In VASP 6.6.1, with PBE+U, the maximum atomic spin moment and formation energy were calculated for 13 crystals of four elements, and the table reports the results. The mean atomic mass is not a calculated result but follows from the formula.

```
crystal	max. spin moment of an atom (μB)	mean atomic mass (u)	formation energy (eV/atom)
EuBe2Si2O7 (Pmn2_1)	6.7	28.2	-3.271
YMn2SbO6 (R3)	4.6	41.7	-2.518
LiFe2AgO4 (Imma)	4.3	36.3	-1.432
Na8Fe2Ag6O9 (P-3)	4.2	43.5	-1.039
Mn3GaAg2O8 (P2/c)	4.1	41.3	-1.585
VMnHg2F10 (P2_1/c)	3.9	49.8	-2.437
CsCoTe2O8 (C2/m)	3.1	47.9	-1.364
YCr2CdO6 (Pm)	2.9	40.1	-2.466
CdCoCuF6 (P-31c)	2.8	38.8	-2.194
Y2MgCrO6 (P2_1/c)	2.1	35.0	-3.260
LiV2SnF9 (C2/c)	1.9	30.7	-3.044
LaYNi2O6 (Pmc2_1)	1.4	44.1	-2.491
Li2VNi3O8 (P2/c)	1.2	26.3	-1.567
```

At 6.7 μB, the maximum atomic spin moment of EuBe2Si2O7 is the largest in the set. That of Li2VNi3O8, 1.2 μB, is the smallest. The maximum atomic spin moment gives no clear indication of the mean atomic mass here.